**Table: effective hole mass and electronic permittivity of crystals of three elements**

This table gives calculated values of the effective hole mass and electronic permittivity for 7 crystals of three elements. All calculations were carried out with r2SCAN in the unnamed code.

```
crystal	hole mass (mₑ)	electronic relative permittivity
Mg2SnS3 (Immm)	0.239	9.426
Hf2GeN4 (I-42d)	0.863	6.867
TeSeO6 (R-3)	2.268	5.363
SnSiO4 (Cmmm)	1.373	3.742
SrMgC4 (Cmmm)	1.364	3.427
LiAlS2 (P6_3/mmc)	0.837	4.538
LiTaO2 (P6_3/mmc)	0.670	7.369
```

If the crystals are compared in pairs, the one with the higher electronic permittivity usually has the smaller effective hole mass. TeSeO6 and SrMgC4 go against this tendency. The electronic permittivity is higher for TeSeO6 (5.363) than for SrMgC4 (3.427), whereas the effective hole mass of TeSeO6, 2.268 mₑ, is larger than that of SrMgC4, 1.364 mₑ. Averaged over the 3 crystals that contain oxygen, the effective hole mass is 1.437 mₑ. The remaining crystals average 0.826 mₑ. The largest effective hole mass here is that of TeSeO6, 2.268 mₑ, and the smallest is found for Mg2SnS3, 0.239 mₑ.